Results for crystals of space group P4/nmm that contain carbon: formation energy and lattice parameter a

Calculations with PBE in SIESTA gave the formation energy and lattice parameter a of the 7 crystals of space group P4/nmm that contain carbon shown below.

```
crystal  formation energy (eV/atom)   a (Å)
HfTiC2                       -0.922  3.2018
HfTaC2                       -0.859  3.2258
ZrHfC2                       -0.985  3.3111
LiScC2                       -0.348  3.3472
ScPdC2                       -0.137  3.6162
ScAgC2                        0.173  3.6246
ScAuC2                        0.281  3.6960
```

- The lattice parameter a ranges from 3.2018 Å for HfTiC2 to 3.6960 Å for ScAuC2.
- The lattice parameter a and the formation energy broadly increase together across the table.
- An exception is ZrHfC2. With a larger lattice parameter a than HfTiC2 (3.3111 Å and 3.2018 Å), it has the lower formation energy (-0.985 eV/atom and -0.922 eV/atom).
- Crystals that contain scandium, 4 in number, show a mean lattice parameter a of 3.5710 Å, while the others show 3.2462 Å.